We consider 11 point defects in crystals that contain tellurium. Their maximum gap near the Fermi level and defect formation energy were computed in GPAW 26.7.0 at the r2SCAN level and are listed below.

| crystal | crystal structure | defect | max. gap near the Fermi level (eV) | defect formation energy (eV) |
|---|---|---|---|---|
| ZnHg2Te3 | Cm | Zn vacancy (site 2 of 2), cell of 23 atoms | 0.41 | 2.2 |
| SbTeCl | – | Sb vacancy, sheet, cell of 35 atoms | 1.10 | 1.7 |
| Mo5Te2Se8 | – | Te-on-Se antisite (site 4 of 8), sheet, cell of 30 atoms | 1.43 | 0.7 |
| Mg2ZnCdTe4 | Cm | Cd-on-Zn antisite, cell of 32 atoms | 1.89 | -0.1 |
| Sb4Te3Se3 | – | Sb vacancy (site 1 of 4), sheet, cell of 19 atoms | 0.53 | 1.9 |
| As2Te3 | – | Te-on-As antisite, sheet, cell of 30 atoms | 0.73 | 0.8 |
| WTeSe | – | W-on-Se antisite, sheet, cell of 36 atoms | 0.46 | 6.1 |
| CsRbTeSe4 | Cm | Te-on-Se antisite (site 2 of 2), cell of 28 atoms | 1.23 | 0.2 |
| Ge2SnTe2Se | Cm | Ge-on-Sn antisite, cell of 24 atoms | 0.61 | 0.4 |
| Cd2HgTe2Se | P3m1 | Hg-on-Se antisite, cell of 24 atoms | 0.34 | 3.0 |
| BiSbTe3 | – | Te vacancy (next to 3 Bi and 3 Sb), sheet, cell of 19 atoms | 0.44 | 1.8 |

The defect formation energy and the maximum gap near the Fermi level tend to move in opposite directions. Where the defect formation energy is higher, the maximum gap near the Fermi level is mostly smaller. The Sb vacancy in SbTeCl is an exception. Its defect formation energy is higher than that of the Ge-on-Sn antisite in Ge2SnTe2Se (1.7 eV against 0.4 eV). Yet its maximum gap near the Fermi level, 1.10 eV, is larger than that of the Ge-on-Sn antisite in Ge2SnTe2Se, 0.61 eV. Among these crystals, the maximum gap near the Fermi level of the Cd-on-Zn antisite in Mg2ZnCdTe4 is largest, namely 1.89 eV. That of the Hg-on-Se antisite in Cd2HgTe2Se is smallest, namely 0.34 eV. Here the defects carry no charge. Their energies are referenced to the pure elements, with which atoms are exchanged.